### Table of elastic constant C12 and Young's modulus for crystals of space group P3m1

The following table summarises the elastic constant C12 and Young's modulus of 11 crystals of space group P3m1, each calculated with PET-OMat-S+D3(BJ) as implemented in UPET.

```
crystal	C12 (GPa)	Young's modulus (GPa)
ZnCdHgSe3	41.63	45.0
Ga4In4Sb4AsP3	40.01	69.5
Zn3TeS2	39.46	71.3
Hg2TeS	37.12	25.1
Sn4SeS7	36.07	56.0
ZnCdTe2	34.61	40.6
ZnCd2Te2Se	32.56	40.7
HfSnSe3S	31.90	61.6
ZrHfSn3Se5S5	31.75	53.5
ZrHfSnSe6	28.90	60.1
ZnSnS3	5.61	39.5
```

In this table, the Young's modulus and the elastic constant C12 show no clear relation to each other. The 5 crystals that contain tin have a mean elastic constant C12 of 26.85 GPa, compared with 37.56 GPa for the remaining crystals.